Volume per atom, formation energy and density of crystals of space group R-3m

We ran PBEsol in VASP on 14 crystals of space group R-3m. What came out is the volume per atom, formation energy and density you see in the table.

| crystal | volume per atom (Å³) | formation energy (eV/atom) | density (g/cm³) |
|---|---|---|---|
| Mg3Hg2O5 | 11.28 | -1.7110 | 8.16 |
| ThPb | 29.16 | -0.2339 | 12.51 |
| Fe2NiPt | 12.35 | 0.0162 | 12.29 |
| Zn5Ga3 | 15.43 | 0.0318 | 7.21 |
| BaSrBr2F2 | 27.97 | -2.8806 | 4.18 |
| Ge5Te2S3 | 21.55 | -0.1681 | 5.51 |
| Nb2NO | 10.93 | -1.4195 | 8.20 |
| NiPt | 13.00 | -0.0471 | 16.21 |
| Co3NiSi8 | 12.57 | -0.5730 | 5.07 |
| Zn2PdPtO4 | 11.35 | -0.8274 | 9.07 |
| CeIr3 | 17.47 | -0.5538 | 17.03 |
| Hf3SnS8 | 22.47 | -1.2606 | 5.61 |
| Nb2WMo2 | 16.19 | -0.0906 | 11.52 |
| FePt | 13.52 | -0.0959 | 15.40 |

The volume per atom runs from 10.93 Å³ for Nb2NO up to 29.16 Å³ for ThPb. The volume per atom doesn't tell you much about the density here. They aren't related in any clear way. Mean atomic mass in u, divided by volume per atom in Å³, times 1.6605. That is the density in g/cm³. Fe2NiPt and Co3NiSi8 have nearly equal volumes per atom, 12.35 Å³ and 12.57 Å³. Their densities differ clearly, 12.29 g/cm³ and 5.07 g/cm³.